**Crystals that contain zinc: band gap and effective electron mass**

The table holds the band gap and effective electron mass of 12 crystals that contain zinc. All values are my own calculations with PW91, run in VASP 6.6.1. I used structures relaxed with PBEsol as input for these calculations.

<table>
<tr><th>crystal</th><th>structure</th><th>band gap (eV)</th><th>electron mass (mₑ)</th></tr>
<tr><td>ZnCd3Se4</td><td>P3m1</td><td>0.68</td><td>0.07</td></tr>
<tr><td>MgZn3Cd2O6</td><td>R3</td><td>0.72</td><td>0.15</td></tr>
<tr><td>Zn2AlCuS4</td><td>I-42m</td><td>1.80</td><td>0.20</td></tr>
<tr><td>Mg2Zn3CdO6</td><td>R3</td><td>1.31</td><td>0.22</td></tr>
<tr><td>Mg3Zn5O8</td><td>P3m1</td><td>1.38</td><td>0.24</td></tr>
<tr><td>Zn4SiS6</td><td>Cc</td><td>1.71</td><td>0.25</td></tr>
<tr><td>MgZnSn2O6</td><td>R3</td><td>2.05</td><td>0.25</td></tr>
<tr><td>MgZnGe2O6</td><td>R3</td><td>3.05</td><td>0.29</td></tr>
<tr><td>MgZnSi2O6</td><td>R3</td><td>4.67</td><td>0.39</td></tr>
<tr><td>MgHf2ZnO6</td><td>R3</td><td>4.55</td><td>0.43</td></tr>
<tr><td>ScZn2CuS4</td><td>I-42m</td><td>1.61</td><td>0.74</td></tr>
<tr><td>Ti2ZnCdO6</td><td>R3</td><td>3.08</td><td>2.83</td></tr>
</table>

There is a tendency for the band gap to be larger in crystals whose effective electron mass is larger, but it does not hold for every pair. ScZn2CuS4 does not fit this: its effective electron mass is larger than that of MgZnSn2O6 (0.74 mₑ against 0.25 mₑ), yet its band gap is smaller (1.61 eV against 2.05 eV). The band gap drops steadily along MgZnSi2O6 4.67 eV, MgZnGe2O6 3.05 eV, MgZnSn2O6 2.05 eV.